Table of net spin moment per atom, density of states near the Fermi level and work function for films that contain nickel

This table holds 13 films that contain nickel. For each one it gives the net spin moment per atom, density of states near the Fermi level and work function, as calculated with r2SCAN in the unnamed plane-wave code. The structures used here come from an earlier relaxation with PBEsol.

```
crystal             crystal structure                     film  net moment per atom (μB)  DOS within 0.2 eV of the Fermi level (states/eV per atom)  work function (eV)
Fe3Co4Ni6Pt2(100)                   –  11 Å, Pt at the surface                      1.43                                                      0.921                 5.2
FeNi3(111)                 Cu3Au type                    8.1 Å                      1.30                                                      0.541                 5.1
Fe2Co3Ni3(111)                      –   8 Å, Co at the surface                      1.67                                                      0.657                 5.1
Fe3Co5Ni5Ru2(010)                   –   9 Å, Ru at the surface                      1.54                                                      1.060                 4.8
Fe3Co4Ni6Cu2(100)                   –  11 Å, Cu at the surface                      1.31                                                      0.807                 4.8
Co3Ni3Pd2Pt(11-20)                  –   8 Å, Pt at the surface                      1.04                                                      0.872                 4.7
Mn3Ni3Sn2(0001)                     –   8 Å, Ni at the surface                      1.41                                                      0.539                 4.7
MnCoNiPd(110)                    Pmm2                    8.5 Å                      1.73                                                      0.632                 4.6
Co2Ni2Pt(11-20)                   R3m                    5.1 Å                      1.15                                                      0.850                 4.6
FeNi(10-10)                      R-3m                    5.7 Å                      1.86                                                      0.886                 4.6
MnNi2Sn(110)                  Heusler                    8.4 Å                      1.19                                                      0.569                 4.5
FeCoNi(11-20)                    P3m1                    4.9 Å                      1.86                                                      0.848                 4.4
Ni2Pt(001)                       Immm                    7.7 Å                      0.66                                                      0.885                 4.2
```

We see no clear link between the net spin moment per atom and the work function in these data.